**Computed elastic constant C44, band gap and formation energy for selected crystals that contain cadmium**

For this exercise, the elastic constant C44, band gap and formation energy of 11 crystals that contain cadmium were calculated with PBEsol, using VASP, and collected in the table below. We obtained the mean atomic mass from the formula of each crystal, not from the calculations.

| crystal | structure | C44 (GPa) | band gap (eV) | formation energy (eV/atom) | mean atomic mass (u) |
|---|---|---|---|---|---|
| Cd2HgTe2S | P3m1 | 12.1 | 0.000 | -0.32 | 118.8 |
| CdO | P4_2/mnm | 14.0 | 0.000 | -1.00 | 64.2 |
| Cs2Cd2I3Br3 | R-3m | 13.5 | 0.000 | -1.23 | 111.1 |
| Cd3Te2Se | P-3m1 | 31.8 | 0.000 | -0.32 | 111.9 |
| Cd5TeSe4 | I-4m2 | 20.9 | 0.363 | -0.52 | 100.6 |
| K4CdBi2 | R-3m | 2.8 | 0.388 | -0.34 | 98.1 |
| MgCdHgS3 | P3m1 | 14.6 | 0.694 | -0.73 | 72.2 |
| CdPbS2 | R-3m | 32.8 | 0.729 | -0.54 | 95.9 |
| Mg2Cd3TeS4 | I-4m2 | 23.1 | 0.856 | -0.86 | 64.2 |
| CdSiP2 | I-42d | 54.4 | 1.246 | -0.20 | 50.6 |
| ZrCdO3 | R3c | 69.7 | 2.577 | -2.52 | 50.3 |

Reading down the column, we found the highest elastic constant C44 for ZrCdO3 (69.7 GPa) and the lowest elastic constant C44 for K4CdBi2 (2.8 GPa). When the crystals were compared by elastic constant C44 and by band gap, a higher elastic constant C44 was mostly matched by a larger band gap. For Cd3Te2Se compared with K4CdBi2, the tendency was reversed. The elastic constant C44 was 31.8 GPa against 2.8 GPa, while the band gap was 0.000 eV against 0.388 eV, so Cd3Te2Se had the higher elastic constant C44 and still the smaller band gap.